# Table of surface energy and density of states near the Fermi level: films that contain titanium

Below are the surface energy and density of states near the Fermi level of 11 films that contain titanium, as calculated using LDA in VASP.

| crystal | crystal structure | film | surface energy (J/m²) | DOS within 0.2 eV of the Fermi level (states/eV per atom) |
|---|---|---|---|---|
| TiAl3(100) | I4/mmm | 3.8 Å | 2.010 | 1.090 |
| TiAg(110) | P4/nmm | 8.0 Å | 1.975 | 1.145 |
| TiMoN2(11-20) | P-6m2 | 4.3 Å | 2.749 | 0.871 |
| ZrTiSi2(010) | Pmc2_1 | 5.1 Å | 2.592 | 1.148 |
| ZrTiSi3Ge(100) | C2 | 4.3 Å | 1.708 | 0.524 |
| HfTi2N2O(110) | I4mm | 8.6 Å | 1.510 | 0.496 |
| TiFe2(10-10) | P6_3/mmc | 11.9 Å | 3.232 | 1.351 |
| TiN(001) | rock salt | 18.8 Å | 1.654 | 0.385 |
| Ti3MoN2(100) | Imm2 | 8.2 Å | 2.297 | 0.756 |
| Ti2CoCu(010) | P2_1/m | 4.5 Å | 2.458 | 1.272 |
| TiTaAl4(100) | P2/m | 18.1 Å | 1.974 | 0.440 |

At the top of the range for density of states near the Fermi level is TiFe2(10-10), with 1.351 states/eV per atom. At the bottom is TiN(001), with 0.385 states/eV per atom. Crystals whose surface energy is higher mostly show a higher density of states near the Fermi level as well. TiMoN2(11-20) and TiAg(110) are an exception: the surface energy of TiMoN2(11-20) is higher (2.749 J/m² against 1.975 J/m²), but its density of states near the Fermi level of 0.871 states/eV per atom is lower than that of TiAg(110) (1.145 states/eV per atom). The surface energy hardly differs between TiAl3(100) and TiTaAl4(100) (2.010 J/m², 1.974 J/m²), whereas the density of states near the Fermi level does (1.090 states/eV per atom, 0.440 states/eV per atom).